Silver vacancies compared by defect formation energy and outward shift of the neighbours

Below are 18 silver vacancies with their defect formation energy and outward shift of the neighbours, each calculated with PBEsol using VASP.

```
crystal,crystal structure,defect,defect formation energy (eV),mean outward shift of neighbours (Å)
AgW3,Cu3Au type,"Ag vacancy, cell of 31 atoms",4.271,-0.049
KAgMo2C2,P-6m2,"Ag vacancy, cell of 23 atoms",1.648,0.013
AgReO4,I4_1/a,"Ag vacancy, cell of 23 atoms",1.226,0.099
LiAg3O2,Ibam,"Ag vacancy (4-fold site), cell of 23 atoms",1.089,0.261
AlAg,P3m1,"Ag vacancy (site 1 of 4), cell of 31 atoms",0.983,-0.028
AgH,wurtzite,"Ag vacancy, cell of 35 atoms",0.871,-0.077
Li2AgAuO2,Fmmm,"Ag vacancy, cell of 35 atoms",0.853,0.098
Al6Ag,C2/m,"Ag vacancy, cell of 27 atoms",0.827,-0.056
ZnAg3,Cu3Au type,"Ag vacancy, cell of 31 atoms",0.809,-0.049
Al3Cu2Ag,P2/m,"Ag vacancy, cell of 35 atoms",0.728,-0.047
Na3Ag3I2O2,P-4m2,"Ag vacancy (10-fold site), cell of 29 atoms",0.714,0.122
AlAgTeSe,I2_12_12_1,"Ag vacancy, cell of 31 atoms",0.703,-0.213
InAgAu,half-Heusler,"Ag vacancy, cell of 23 atoms",0.635,-0.046
Al2CoAg,P4/mmm,"Ag vacancy, cell of 31 atoms",0.598,-0.042
K2AgBiSb2,P-4m2,"Ag vacancy, cell of 23 atoms",0.594,0.158
CuAgPO4,P2_1/c,"Ag vacancy, cell of 27 atoms",0.547,0.043
CuAg7O4,R-3m,"Ag vacancy (site 3 of 3), cell of 23 atoms",0.545,-0.225
AgHF2,R-3m,"Ag vacancy, cell of 31 atoms",0.188,0.260
```

There is no evident relation between defect formation energy and outward shift of the neighbours in these data. The Ag vacancy in LiAg3O2 has the largest outward shift of the neighbours in the table (0.261 Å), and the Ag vacancy in CuAg7O4 has the smallest (−0.225 Å). Only neutral defects are considered, and atoms are exchanged with the pure elements in computing their energies.